Values of elastic constant C33, formation energy and elastic constant C11 across crystals that contain zinc

The table below lists the elastic constant C33, formation energy and elastic constant C11 of 15 crystals that contain zinc, all calculated with PET-OMAD-S in UPET 0.3.1.

```
crystal     structure  C33 (GPa)  formation energy (eV/atom)  C11 (GPa)
La6MgZn        P4/mmm       48.5                      −0.163      48.98
ZnPb2Te3        P-3m1       76.2                      −0.282      55.13
ZnGa2Se4          I-4       70.0                      −0.618      60.40
HgZnTe2          P3m1       80.3                      −0.247      63.42
ZnHg3Te4        P-4m2       55.5                      −0.194      65.33
ZnCdTeSe         P3m1       92.8                      −0.431      68.18
MgZn2Te3         P3m1       78.7                      −0.531      70.69
Zn4HgTe5          R3m       85.3                      −0.337      75.55
Zn7CdTe8          R3m       87.7                      −0.393      80.09
ZnSnAs2         I-42d       85.4                      −0.148      82.15
Zn2PbAsP         P4mm       80.0                      −0.004      88.17
TiZnCuAgS4        I-4       89.9                      −0.718      98.55
Zn2TeS            R3m      107.8                      −0.541     100.07
ScZn2          I4/mmm      121.0                      −0.277     108.95
Zn4GaHgOs2       R-3m      257.5                       0.373     227.73
```

The highest formation energy belongs to Zn4GaHgOs2, with 0.373 eV/atom, and the lowest formation energy to TiZnCuAgS4, with −0.718 eV/atom. Plotting the formation energy against the elastic constant C11 for this set gives no clear pattern. The 4 crystals that contain mercury have a mean formation energy of −0.101 eV/atom. The others average −0.373 eV/atom.